# Point defects in crystals that contain niobium compared by defect formation energy and density of states near the Fermi level

Below are 9 point defects in crystals that contain niobium with their defect formation energy and density of states near the Fermi level. The values come from PBEsol calculations in CP2K.

| crystal | crystal structure | defect | defect formation energy (eV) | DOS within 0.4 eV of the Fermi level (states/eV per atom) |
|---|---|---|---|---|
| TaNbN2 | Pmm2 | Nb-on-Ta antisite (site 2 of 2), cell of 24 atoms | 0.190 | 0.10 |
| TiNbPb2O6 | P4/mmm | Ti-on-Pb antisite, cell of 30 atoms | -1.127 | 0.29 |
| NbN | NiAs type | N vacancy, cell of 35 atoms | 3.128 | 0.29 |
| TiTaNbC3 | Pm | O interstitial, cell of 25 atoms | 2.193 | 0.30 |
| HfNb3C4 | R-3m | C interstitial, cell of 33 atoms | 4.825 | 0.30 |
| NbSiC2 | P3m1 | Si-on-Nb antisite, cell of 36 atoms | -0.613 | 0.36 |
| NbMoN2 | P-6m2 | H interstitial, cell of 37 atoms | 1.394 | 0.42 |
| Nb2CN | P-3m1 | C vacancy, +2% biaxial strain in the (0001) plane, cell of 35 atoms | 1.438 | 0.44 |
| Nb | bcc | N interstitial, cell of 33 atoms | -2.659 | 1.10 |

No clear link between the defect formation energy and the density of states near the Fermi level can be seen here.

Defect energies here are for neutral defects, with atoms exchanged with the pure elements.